Crystals of space group R3m: calculated maximum zone-centre phonon frequency without LO shift and elastic constant C12

Listed below are 7 crystals of space group R3m with their maximum zone-centre phonon frequency without LO shift and elastic constant C12, all calculated with PET-OMAD-S using UPET.

| crystal | max. phonon at Γ, no LO shift (cm⁻¹) | C12 (GPa) |
|---|---|---|
| Sc4In3N7 | 631.52 | 111 |
| Si6SnPb | 446.42 | 49 |
| Mg5SeS4 | 393.75 | 43 |
| InB3Sb4 | 610.41 | 40 |
| Ga3In2As4P | 347.69 | 39 |
| Cd2Hg2Te3Se | 178.03 | 32 |
| Ga3In2Sb5 | 209.26 | 28 |

The values of elastic constant C12 span from 111 GPa for Sc4In3N7 down to 28 GPa for Ga3In2Sb5. Most crystals with a higher maximum zone-centre phonon frequency without LO shift also show a higher elastic constant C12. InB3Sb4 has a higher maximum zone-centre phonon frequency without LO shift than Si6SnPb, 610.41 cm⁻¹ against 446.42 cm⁻¹. Its elastic constant C12 is nevertheless lower, 40 GPa against 49 GPa.